Calculations with vdW-DF-cx in VASP 6.6.1 were carried out for 8 crystals that contain tin, and the resulting volume per atom, density and minimum direct gap are tabulated below.

```
crystal                    volume per atom (Å³)  density (g/cm³)  minimum direct gap (eV)
Si5Ge6Sn (Cm)                              22.8            4.213                    0.232
SiSn (wurtzite)                            27.3            4.458                    0.151
Si3Ge5Sn2 (Imm2)                           24.4            4.668                    0.209
SnSeS (P3m1)                               24.2            5.265                    1.228
GeSnO3 (cubic perovskite)                  13.0            6.126                    2.428
Si2GeSn3N8 (Cm)                            11.2            6.345                    1.080
SnC (zinc blende)                          16.1            6.747                    0.704
SnO2 (Pbcn)                                12.0            6.940                    1.228
```

The volume per atom ranges from 11.2 Å³ for Si2GeSn3N8 to 27.3 Å³ for SiSn. The density and the volume per atom are seen to move in opposite directions in most cases, so that crystals with a higher density tend to show a smaller volume per atom. If Si3Ge5Sn2 is compared with Si5Ge6Sn, the tendency is seen to be reversed. The density of Si3Ge5Sn2 (4.668 g/cm³) is higher than that of Si5Ge6Sn (4.213 g/cm³), whereas its volume per atom (24.4 Å³) is larger than that of Si5Ge6Sn (22.8 Å³). The greater density of Si3Ge5Sn2 compared with Si5Ge6Sn is accounted for entirely by its heavier atoms, with a mean atomic mass of 68.5 u against 57.9 u. The larger volume per atom of Si3Ge5Sn2 is outweighed by this difference in mass.